Calculated here with SevenNet-l3i5 in SevenNet: formation energy and mean nearest-neighbour distance of 10 crystals that contain palladium, one row per crystal. The mean atomic mass is not a calculated result but follows directly from the formula.

| crystal | formation energy (eV/atom) | mean atomic mass (u) | mean nearest-neighbour distance (Å) |
|---|---|---|---|
| SrLaPd4As4 (C2/m) | −0.854 | 95.19 | 2.705 |
| Pd4S (P-42_1c) | −0.177 | 91.55 | 2.352 |
| SrPd2AsP (P4mm) | −0.794 | 81.27 | 2.605 |
| Co5Pd3 (Pm) | 0.024 | 76.74 | 2.502 |
| NaAgPdH4 (P4/nmm) | 0.020 | 34.47 | 1.884 |
| FeCoPd2 (Pmmm) | −0.025 | 81.90 | 2.613 |
| Pd2NCl (P4_2) | 0.402 | 65.57 | 2.057 |
| MgZnPd (Imma) | −0.552 | 65.37 | 2.688 |
| PdPtGe2 (Pmc2_1) | −0.479 | 111.69 | 2.514 |
| PdSe (P4_2/m) | −0.329 | 92.70 | 2.475 |

Of all entries, Pd2NCl comes out with the highest formation energy (0.402 eV/atom) and SrLaPd4As4 with the lowest formation energy (−0.854 eV/atom). Crystals with a larger mean nearest-neighbour distance tend to have a lower formation energy, though not in every case.

Compared with Pd4S, Co5Pd3 has a larger mean nearest-neighbour distance, 2.502 Å against 2.352 Å, and nevertheless a higher formation energy, 0.024 eV/atom against −0.177 eV/atom. One more exception: FeCoPd2 has a larger mean nearest-neighbour distance than PdPtGe2 (2.613 Å against 2.514 Å), and yet its formation energy of −0.025 eV/atom is higher than PdPtGe2's −0.479 eV/atom.